### Crystals of four elements: density and formation energy

The table lists 12 crystals of four elements with their density and formation energy. All values were calculated with PET-OMat-S in UPET 0.3.1.

| crystal | density (g/cm³) | formation energy (eV/atom) |
|---|---|---|
| GeSnAsP (Cm) | 5.6 | 0.0487 |
| Al2In2Sb3As (Pmm2) | 4.8 | -0.1578 |
| LiFe6Si2Ge2 (R3m) | 6.7 | -0.2346 |
| Al4Ga2Sb3As3 (Pm) | 4.3 | -0.2510 |
| Zn3HgTe2S2 (P3m1) | 5.6 | -0.4219 |
| Al3Ga3As4P2 (Cm) | 4.0 | -0.4400 |
| ScVAlC (P-6m2) | 3.9 | -0.4737 |
| ZnCd3Te3Se (R3m) | 5.4 | -0.4892 |
| Zn3HgSe2S2 (Cm) | 5.5 | -0.5777 |
| Na2Sb2TeS3 (Cm) | 4.0 | -0.5868 |
| Ca3CdI2N2 (Cmm2) | 3.6 | -0.8433 |
| Cs2NiBrCl5 (I4mm) | 3.3 | -1.3354 |

Of all the crystals here, LiFe6Si2Ge2 has the highest density: 6.7 g/cm³. At the other end sits Cs2NiBrCl5, with 3.3 g/cm³. Compare the density with the formation energy. In most cases the crystal whose density is higher also has the higher formation energy. Zn3HgTe2S2 is an exception. Its density is higher than that of Al2In2Sb3As (5.6 g/cm³ against 4.8 g/cm³). Yet its formation energy is lower: -0.4219 eV/atom against -0.1578 eV/atom.

Calculations like these do not tell us whether every crystal here can be made. Some exist only on paper.